# A table of crystals of the NiAs type with their minimum optical phonon frequency, net spin moment per atom and lattice parameter a

The table lists 6 crystals of the NiAs type with their minimum optical phonon frequency, net spin moment per atom and lattice parameter a, calculated with PBE in the unnamed code.

```
crystal  min. optical phonon at Γ (cm⁻¹)  net moment per atom (μB)  a (Å)
MnSb                              113.58                      1.60  4.099
CoSn                              133.74                      0.41  4.059
CrSb                              131.13                      1.40  4.017
TiCu                              122.15                      0.43  4.012
MnSe                               83.26                      0.00  3.786
FeSe                              104.99                      0.00  3.642
```

The net spin moment per atom and the lattice parameter a tend to rise together: a larger net spin moment per atom usually means a larger lattice parameter a. The tendency does not hold for CrSb and CoSn. Although CrSb has the larger net spin moment per atom, 1.40 μB compared with 0.41 μB, its lattice parameter a of 4.017 Å is smaller than the 4.059 Å of CoSn. Among these crystals, FeSe has the smallest lattice parameter a, 3.642 Å, while that of MnSb is largest, 4.099 Å.